## Values of defect formation energy and maximum shift of a host atom for oxygen interstitials in crystals that contain sulfur

Each of the 15 oxygen interstitials in crystals that contain sulfur below is given with its defect formation energy and maximum shift of a host atom. These were calculated with MACE-MPA-0 in MACE 0.3.16.

| crystal | crystal structure | defect | defect formation energy (eV) | max. shift of a host atom (Å) |
|---|---|---|---|---|
| CdS | I-4m2 | O interstitial, +2% biaxial strain in the (001) plane, cell of 33 atoms | -0.1 | 0.52 |
| Be4Se3S | P-43m | O interstitial, cell of 65 atoms | -0.8 | 0.64 |
| Hf2S | P6_3/mmc | O interstitial, cell of 25 atoms | -5.2 | 0.11 |
| Sn2TeS3 | Ima2 | O interstitial, cell of 25 atoms | -1.2 | 0.76 |
| MgCdS2 | R-3m | O interstitial, cell of 29 atoms | -1.0 | 0.70 |
| ZnAl2S4 | spinel | O interstitial, cell of 29 atoms | -0.7 | 0.68 |
| PdS | NiAs type | O interstitial, +2% biaxial strain in the (0001) plane, cell of 37 atoms | -0.6 | 0.91 |
| Be4CdSe2S3 | R3m | O interstitial, cell of 31 atoms | -1.3 | 0.46 |
| Mg2Cd2SeS3 | Cmmm | O interstitial, −1% biaxial strain in the (010) plane, cell of 33 atoms | -1.0 | 0.67 |
| PtSnS4 | Imma | O interstitial, cell of 25 atoms | -0.8 | 0.57 |
| PbS | rock salt | O interstitial, cell of 33 atoms | -0.7 | 0.48 |
| SnPb4Se3S2 | R-3m | O interstitial, cell of 31 atoms | -0.8 | 0.47 |
| CdZnS2 | P-4m2 | O interstitial, cell of 33 atoms | -0.2 | 0.65 |
| MgS | wurtzite | O interstitial, +1.6% biaxial strain in the (0001) plane, cell of 37 atoms | -0.7 | 0.60 |
| Mg3SeS2 | I-4m2 | O interstitial, cell of 31 atoms | -0.8 | 0.67 |

The defect formation energy ranges from -5.2 eV for the O interstitial in Hf2S to -0.1 eV for the O interstitial in CdS. The maximum shift of a host atom does not follow the defect formation energy in any clear way.

The energies are for neutral defects. The reference for exchanged atoms is the pure elements.